The following table reports calculated substitution energy, maximum gap near the Fermi level and distance to the site's neighbours for 10 point defects in crystals that contain oxygen. The calculations were made with rev-vdW-DF2, and VASP was used throughout.

| crystal | crystal structure | defect | substitution energy (eV) | max. gap near the Fermi level (eV) | mean distance to neighbours (Å) |
|---|---|---|---|---|---|
| LiHO | P4/nmm | Mg-doped, cell of 48 atoms | 1.22 | 3.65 | 1.9701 |
| AlClO | Pmmn | P-doped, cell of 24 atoms | 8.99 | 3.05 | 2.4026 |
| CdH2O2 | P-3m1 | Ca-doped, cell of 45 atoms | −4.49 | 1.81 | 2.3377 |
| MoO3 | P2_1/m | Ta-doped, cell of 32 atoms | −0.64 | 1.42 | 1.9258 |
| WMoO6 | Pm | Ta-doped, cell of 32 atoms | −0.20 | 1.22 | 1.9504 |
| PbO | P4/nmm | Sn-doped, cell of 32 atoms | −0.50 | 1.17 | 2.2157 |
| MnH2O2 | C2/m | Cu-doped, cell of 30 atoms | 1.64 | 0.79 | 2.2020 |
| MgSnO3 | R3m | Al-doped, +2% biaxial strain in the (0001) plane, cell of 35 atoms | −1.94 | 0.44 | 2.0444 |
| WMoO4 | P-6m2 | Cr-doped, +2% biaxial strain in the (0001) plane, cell of 24 atoms | 0.84 | 0.26 | 2.0291 |
| CrInCl2O2 | Pmm2 | Sn-doped, cell of 24 atoms | 1.00 | 0.25 | 2.3352 |

The distance to the site's neighbours ranges from 1.9258 Å for Ta-doped MoO3 to 2.4026 Å for P-doped AlClO. The values of the substitution energy and those of the distance to the site's neighbours vary independently of one another, as far as this table shows. Each defect is taken to be neutral. In computing its energy, atoms are exchanged with the pure elements.